Here you find 10 crystals that contain tungsten, each with its mean nearest-neighbour distance and formation energy. These numbers come from PET-OMat-S calculations run in UPET.

| crystal | mean nearest-neighbour distance (Å) | formation energy (eV/atom) |
|---|---|---|
| ZrHf2W2N5 (Imm2) | 2.20 | −1.0681 |
| W5Mo3 (R32) | 2.61 | 0.0956 |
| Ti2W5 (Fmmm) | 2.75 | −0.0261 |
| Nb5V4W (P4/mmm) | 2.76 | 0.0514 |
| CrWB4 (P-6m2) | 1.90 | −0.3573 |
| TiWSi2Ge2 (Amm2) | 2.67 | −0.2178 |
| AlW2 (Fmmm) | 2.70 | 0.0122 |
| WSiGe (Cmcm) | 2.65 | −0.0975 |
| Cr4W3MoN8 (P-3m1) | 2.09 | −0.4381 |
| WP (Pnma) | 2.48 | −0.3563 |

The mean nearest-neighbour distance is largest for Nb5V4W (2.76 Å) and smallest for CrWB4 (1.90 Å). On the whole, a larger mean nearest-neighbour distance tends to come with a higher formation energy. An exception: Ti2W5 has a mean nearest-neighbour distance of 2.75 Å and W5Mo3 one of 2.61 Å, so the mean nearest-neighbour distance of Ti2W5 is larger. Even so, the formation energy of Ti2W5 (−0.0261 eV/atom) is lower than that of W5Mo3 (0.0956 eV/atom).